The following table reports calculated values of the maximum zone-centre phonon frequency without LO shift, Young's modulus, elastic constant C12 and elastic constant C13 for 9 crystals of space group P4/nmm, obtained at the PET-MAD-S 1.6 level in UPET.

```
crystal,"max. phonon at Γ, no LO shift (cm⁻¹)",Young's modulus (GPa),C12 (GPa),C13 (GPa)
TiNbN2,570.41,322.25,263.9,147.29
NbSiC,813.17,168.76,169.8,112.17
WO3,1022.94,214.98,168.5,82.62
VAlN,576.43,160.28,164.0,99.97
ThCu2Ge2,253.13,100.78,80.5,87.50
HfSiSe,338.00,145.72,71.2,64.84
LiBe2Ge2,617.53,91.19,53.0,34.01
SrAgSeBr,175.62,35.69,27.8,27.40
CaIF,341.39,49.52,12.8,19.28
```

The highest elastic constant C13 in the set belongs to TiNbN2 (147.29 GPa), and the lowest to CaIF (19.28 GPa). In most of these crystals a higher elastic constant C12 is matched by a higher elastic constant C13, although this holds as a tendency rather than a rule. One departure from the trend concerns WO3 and VAlN. Although the elastic constant C12 of WO3 is higher, at 168.5 GPa compared with 164.0 GPa, its elastic constant C13 is lower, 82.62 GPa against 99.97 GPa.